Table of band gap, density and volume per atom for crystals that contain iodine

Below are calculated band gap, density and volume per atom for 7 crystals that contain iodine. Method: LDA, program: SIESTA 5.4.2.

```
crystal   structure  band gap (eV)  density (g/cm³)  volume per atom (Å³)
LiI       rock salt          4.293              4.5                  24.5
CaI2           Pnnm          3.094              4.3                  37.9
ZrPI           P3m1          1.359              5.4                  25.7
Cu2ICl        P-4m2          1.148              5.5                  21.9
LiInI4        P-3m1          0.000              5.6                  30.9
WMoSb2I2      P-6m2          0.000              9.3                  23.1
WMoBi2I2      P-6m2          0.000             10.8                  24.5
```

Crystals with a higher density mostly have a smaller band gap, though not in every case. LiI and CaI2 go against this. LiI has the higher density of the two (4.5 g/cm³ against 4.3 g/cm³), yet its band gap is larger: 4.293 eV against 3.094 eV.